The band gap, electronic permittivity and birefringence of 8 crystals that contain sulfur are tabulated below. I obtained them from calculations with r2SCAN+D3(BJ), carried out in the unnamed plane-wave code. Structural relaxation was done separately, with r2SCAN, before the calculations reported here. The mean atomic mass in the table is not a calculated result. It follows directly from the chemical formula.

| crystal | structure | band gap (eV) | electronic relative permittivity | birefringence, extraordinary less ordinary index | mean atomic mass (u) |
|---|---|---|---|---|---|
| Na3SbS4 | I-43m | 2.4 | 4.366 | 0.000 | 39.87 |
| Lu2S3 | R-3c | 2.9 | 5.792 | -0.015 | 89.22 |
| Zn2BeSe2S | P3m1 | 2.5 | 5.832 | 0.009 | 54.96 |
| Ga2TeS2 | I4_1md | 2.5 | 5.832 | -0.082 | 66.23 |
| Y2CdS4 | spinel | 1.6 | 5.519 | 0.000 | 59.78 |
| ZnS | R3m | 2.8 | 5.391 | 0.019 | 48.72 |
| K3SbS4 | I-43m | 2.7 | 3.682 | 0.000 | 45.91 |
| KNa2SbS4 | I-42m | 2.5 | 4.050 | -0.010 | 41.88 |

Averaged over the 3 crystals that contain antimony, the electronic permittivity is 4.033, against 5.673 for the rest. Sorting the table by mean atomic mass puts most crystals in a similar order by electronic permittivity, so a higher mean atomic mass usually means a higher electronic permittivity. One exception is K3SbS4: its mean atomic mass is higher than that of Na3SbS4 (45.91 u against 39.87 u), yet its electronic permittivity is lower (3.682 against 4.366).